## Calculated outward shift of the neighbours, maximum shift of a host atom and defect formation energy for point defects in crystals that contain sulfur

This report covers 10 point defects in crystals that contain sulfur. Their outward shift of the neighbours, maximum shift of a host atom and defect formation energy were obtained from LDA calculations carried out with CP2K.

\begin{tabular}{lrrrrr}
\hline
crystal & crystal structure & defect & mean outward shift of neighbours (Å) & max. shift of a host atom (Å) & defect formation energy (eV) \\
\hline
Al8Te4SeS3 & – & Al vacancy (site 3 of 4), sheet, cell of 31 atoms & -0.270 & 1.6 & 1.191 \\
TiCdSb2S6 & R3 & Sb vacancy (site 1 of 2), cell of 29 atoms & -0.085 & 0.7 & 2.558 \\
TiVS4 & P-3m1 & Ti vacancy, −2.4\% biaxial strain in the (0001) plane, cell of 23 atoms & -0.049 & 0.1 & 7.088 \\
MoSeS & P-6m2 & S-on-Se antisite, cell of 24 atoms & -0.024 & 0.0 & -0.696 \\
SnSeS & R3m & Sn vacancy (site 2 of 2), cell of 23 atoms & -0.020 & 0.2 & 5.040 \\
MgIn2S4 & spinel & In-on-Mg antisite, cell of 28 atoms & 0.018 & 0.0 & 2.106 \\
TiSeS & P3m1 & Ti vacancy, cell of 26 atoms & 0.033 & 0.1 & 6.190 \\
ZnIn2S4 & – & Zn vacancy, sheet, cell of 27 atoms & 0.033 & 0.1 & 4.128 \\
FeS2 & Pnnm & Fe vacancy, cell of 23 atoms & 0.037 & 0.1 & 3.521 \\
In2Cu2SeS3 & C2 & Se-on-S antisite (site 1 of 2), cell of 32 atoms & 0.104 & 0.2 & 0.470 \\
\hline
\end{tabular}

Taken side by side, the defect formation energy and the outward shift of the neighbours of these crystals scatter without a clear pattern. Sorted from the highest defect formation energy to the lowest defect formation energy, the list starts with the Ti vacancy in TiVS4 at 7.088 eV and ends with the S-on-Se antisite in MoSeS at -0.696 eV.

These are neutral defects. Their energies are taken relative to the pure elements, with which atoms are exchanged.